Values of band gaps across crystals that contain hydrogen

This table holds the band gaps for 9 crystals that contain hydrogen. None of it is measured: the numbers were computed with LDA, using the unnamed plane-wave code. Keep in mind that the mean atomic mass is fixed by the formula and is not an output of the calculations.

```json
[
  {"crystal": "LiH", "structure": "zinc blende", "mean atomic mass (u)": 4.0, "band gap (eV)": 4.1},
  {"crystal": "LiH", "structure": "CsCl type", "mean atomic mass (u)": 4.0, "band gap (eV)": 0.3},
  {"crystal": "LiH", "structure": "rock salt", "mean atomic mass (u)": 4.0, "band gap (eV)": 2.5},
  {"crystal": "NaH", "structure": "zinc blende", "mean atomic mass (u)": 12.0, "band gap (eV)": 3.3},
  {"crystal": "KHCO2", "structure": "Cmcm", "mean atomic mass (u)": 16.8, "band gap (eV)": 3.9},
  {"crystal": "Mg3Si4H2O12", "structure": "P-1", "mean atomic mass (u)": 18.1, "band gap (eV)": 5.3},
  {"crystal": "HCl", "structure": "I4/mmm", "mean atomic mass (u)": 18.2, "band gap (eV)": 2.6},
  {"crystal": "ScHO2", "structure": "R-3m", "mean atomic mass (u)": 19.5, "band gap (eV)": 4.1},
  {"crystal": "NiH", "structure": "rock salt", "mean atomic mass (u)": 29.9, "band gap (eV)": 0.0}
]
```

Do not look for a trend between the band gap and the mean atomic mass here, because the table does not show one. The largest band gap belongs to Mg3Si4H2O12, with 5.3 eV, and the smallest band gap to NiH, with 0.0 eV. The mean band gap is 4.4 eV among the 3 crystals that contain oxygen and 2.1 eV among the rest.

As a rule, LDA gives band gaps that are smaller than those measured.